Consider the following 13 crystals of space group I4_1/amd that contain oxygen. Their formation energy and band gap were calculated using GPAW at the PBE level, and the results are given in the table. The mean atomic mass is simply worked out from the formula, and so stands apart from the calculated values.

| crystal | mean atomic mass (u) | formation energy (eV/atom) | band gap (eV) |
|---|---|---|---|
| HfNbO4 | 56 | -2.83 | 0.0 |
| ZrSnO4 | 46 | -2.31 | 2.5 |
| LuPO4 | 45 | -2.92 | 5.8 |
| NbO2 | 42 | -2.54 | 0.0 |
| ZrO2 | 41 | -3.45 | 3.9 |
| YAsO4 | 38 | -2.35 | 3.7 |
| MnNiO2 | 36 | -0.86 | 0.0 |
| SnSiO4 | 35 | -2.00 | 2.0 |
| Cu2SiO4 | 31 | -1.34 | 0.0 |
| MgZnO2 | 30 | -1.99 | 1.8 |
| NbBO4 | 28 | -2.57 | 2.6 |
| ScPO4 | 23 | -2.84 | 4.5 |
| MgO2 | 19 | -0.78 | 0.0 |

Crystals with a larger band gap tend, on the whole, to have a lower formation energy. Compare ZrSnO4 with HfNbO4: ZrSnO4 has the larger band gap, 2.5 eV as against 0.0 eV, and yet its formation energy (-2.31 eV/atom) is higher than that of HfNbO4 (-2.83 eV/atom). Likewise, SnSiO4 has a larger band gap than NbO2 (2.0 eV and 0.0 eV respectively), while its formation energy is higher (-2.00 eV/atom and -2.54 eV/atom).